Computed electron mean free path at 300 K, electron–phonon coupling constant and mean nearest-neighbour distance across elemental crystals

Collected here are the electron mean free path at 300 K, electron–phonon coupling constant and mean nearest-neighbour distance of 7 elemental crystals, as obtained from PBEsol calculations in the unnamed code.

```
crystal  structure  electron mean free path at 300 K (nm)  electron–phonon coupling λ  mean nearest-neighbour distance (Å)
Y              fcc                                      3                        0.53                                 3.52
Sc            R-3m                                      2                        0.53                                 3.17
Al             fcc                                     23                        0.41                                 2.84
Hf             hcp                                      5                        0.41                                 3.09
In            Cmce                                     13                        0.41                                 2.84
Tc             hcp                                      4                        0.89                                 2.69
Lu             fcc                                      3                        0.52                                 3.37
```

Among these crystals, the longest electron mean free path at 300 K belongs to Al (23 nm) and the shortest electron mean free path at 300 K to Sc (2 nm). A tendency can be seen for the electron mean free path at 300 K to be shorter in crystals whose electron–phonon coupling constant is larger. Against this trend, Tc has a larger electron–phonon coupling constant than Y (0.89 and 0.53), but an electron mean free path at 300 K that is longer, 4 nm as opposed to 3 nm.